Table of effective hole mass and formation energy for crystals that contain oxygen

Below you find the effective hole mass and formation energy of 11 crystals that contain oxygen. None of these values were measured. They were calculated with PBEsol in GPAW 26.7.0.

```json
[
  {"crystal": "Sr2NbBiO6", "structure": "I4/m", "hole mass (mₑ)": 0.419, "formation energy (eV/atom)": -2.518},
  {"crystal": "NaTi2BiO6", "structure": "P4mm", "hole mass (mₑ)": 0.525, "formation energy (eV/atom)": -2.473},
  {"crystal": "HfSnPb2O6", "structure": "P4mm", "hole mass (mₑ)": 0.667, "formation energy (eV/atom)": -2.013},
  {"crystal": "SrCaO2", "structure": "P-6m2", "hole mass (mₑ)": 0.792, "formation energy (eV/atom)": -2.778},
  {"crystal": "MgZnO2", "structure": "P3m1", "hole mass (mₑ)": 0.806, "formation energy (eV/atom)": -2.058},
  {"crystal": "ZrSnPb2O6", "structure": "R3m", "hole mass (mₑ)": 0.856, "formation energy (eV/atom)": -2.024},
  {"crystal": "HfCdB2O6", "structure": "R-3", "hole mass (mₑ)": 1.128, "formation energy (eV/atom)": -2.541},
  {"crystal": "SiSn3O8", "structure": "Immm", "hole mass (mₑ)": 1.377, "formation energy (eV/atom)": -1.926},
  {"crystal": "Mg2TaMoO6", "structure": "R3", "hole mass (mₑ)": 1.548, "formation energy (eV/atom)": -2.457},
  {"crystal": "Hf3SiO8", "structure": "Immm", "hole mass (mₑ)": 1.741, "formation energy (eV/atom)": -3.207},
  {"crystal": "Ca2ZnO3", "structure": "P-6m2", "hole mass (mₑ)": 1.883, "formation energy (eV/atom)": -2.336}
]
```

Let us start with the formation energy. SiSn3O8 has the highest formation energy in the table, at -1.926 eV/atom. Hf3SiO8 has the lowest, at -3.207 eV/atom. The effective hole mass does not rise or fall in any clear way with the formation energy. For these crystals, the two seem unrelated. Look at NaTi2BiO6 and Mg2TaMoO6. They nearly share the same formation energy: -2.473 eV/atom against -2.457 eV/atom. But the effective hole mass of NaTi2BiO6 is 0.525 mₑ, while that of Mg2TaMoO6 is 1.548 mₑ. Not every crystal here has been made. Some exist only on paper, and calculations of this kind cannot tell us which ones can be.